Calculated band gap, effective electron mass, density and mean nearest-neighbour distance of crystals that contain silicon

We calculate band gap, effective electron mass, density and mean nearest-neighbour distance for 7 crystals that contain silicon with revTPSS, using VASP 6.6.1, and list them below.

```
crystal         structure  band gap (eV)  electron mass (mₑ)  density (g/cm³)  mean nearest-neighbour distance (Å)
Th2SiGeO8           I-4m2           4.56               0.644              6.8                                 1.82
Si3CO8               C2/m           3.06               0.636              4.0                                 1.66
Si3GeO8              C2/m           3.81               0.413              4.7                                 1.78
Mg2SiO4            spinel           4.99               0.371              3.5                                 1.79
Mg6SiTe2C           Fm-3m           0.76               0.314              3.4                                 2.46
Nb4Co4SiGe3         P-43m           1.09               0.246              8.0                                 2.42
NbCoSi       half-Heusler           0.92               0.218              6.9                                 2.42
```

At the top in effective electron mass stands Th2SiGeO8 with 0.644 mₑ, at the bottom NbCoSi with 0.218 mₑ. Across the table, effective electron masses and mean nearest-neighbour distances mostly move in opposite directions.

Exceptions exist, among them Th2SiGeO8 and Si3GeO8. The effective electron mass of Th2SiGeO8 is larger (0.644 mₑ versus 0.413 mₑ), while its mean nearest-neighbour distance is larger (1.82 Å versus 1.78 Å). The mean effective electron mass is 0.516 mₑ for the 4 crystals that contain oxygen and 0.259 mₑ for all others.